**A data brief on crystals that contain nitrogen: minimum direct gaps**

We calculated the minimum direct gaps of 8 crystals that contain nitrogen with LDA (VWN), using FLEUR. The results are summarized in the table. All geometries had been relaxed with PBEsol prior to the calculations reported here. The mean atomic mass in the table follows from the chemical formula alone.

```
crystal,structure,minimum direct gap (eV),mean atomic mass (u)
MgSiN2,I-42d,3.58,20.1
HfSi5N8,I-4,3.41,30.8
Al2GaN3,P3m1,3.03,27.6
ScInN2,I4_1/amd,1.75,46.9
Ge3N4,P6_3/m,2.14,39.1
ScGaN2,R-3m,2.78,35.7
ScAl5N6,C2/m,3.13,22.0
ScInN2,Pm,1.51,46.9
```

- In most cases, a crystal whose mean atomic mass is higher has a smaller minimum direct gap.
- Compare HfSi5N8 with Al2GaN3: the mean atomic mass is 30.8 u for HfSi5N8 and 27.6 u for Al2GaN3, so HfSi5N8 has the higher mean atomic mass. Its minimum direct gap, however, is larger, 3.41 eV against 3.03 eV.
- The 4 crystals that contain scandium have a mean minimum direct gap of 2.29 eV, while the others have a mean of 3.04 eV.